We used Quantum ESPRESSO with PBE to calculate the maximum shift of a host atom and maximum gap near the Fermi level of 17 hydrogen interstitials in crystals that contain oxygen. The table shows the values.

```
crystal,crystal structure,defect,max. shift of a host atom (Å),max. gap near the Fermi level (eV)
SiGeO4,Cmmm,"H interstitial, cell of 25 atoms",0.19,2.739
K2TaNbO6,P4/mmm,"H interstitial, cell of 31 atoms",0.14,1.931
LiNbO3,R3c,"H interstitial, cell of 41 atoms",0.27,3.162
AlInO3,R3c,"H interstitial, cell of 41 atoms",0.15,2.139
WO3,ReO3 type,"H interstitial, cell of 33 atoms",0.01,0.252
In2CdO4,spinel,"H interstitial, cell of 29 atoms",0.42,0.760
ZrO2,P2_1/c,"H interstitial, cell of 25 atoms",0.30,3.627
YNbO4,P2/c,"H interstitial, cell of 25 atoms",0.23,3.239
Zr2HfTiO8,Pm,"H interstitial, cell of 25 atoms",0.43,1.091
SrTiO3,cubic perovskite,"H interstitial, cell of 41 atoms",0.18,0.842
Ba2MgWO6,Fm-3m,"H interstitial, cell of 31 atoms",0.17,2.712
La2TiBiO6,R3,"H interstitial, cell of 31 atoms",0.52,1.345
SiO2,C2,"H interstitial, cell of 25 atoms",0.00,4.651
Zr3HfO8,I-42m,"H interstitial, cell of 25 atoms",0.50,3.732
Al2GaInO6,R3,"H interstitial, cell of 41 atoms",0.30,2.896
LiNbO2,P6_3/mmc,"H interstitial, +1% biaxial strain in the (0001) plane, cell of 33 atoms",0.12,0.825
Ga2CdO4,spinel,"H interstitial, cell of 29 atoms",0.44,1.459
```

The maximum gap near the Fermi level shows no clear trend with the maximum shift of a host atom.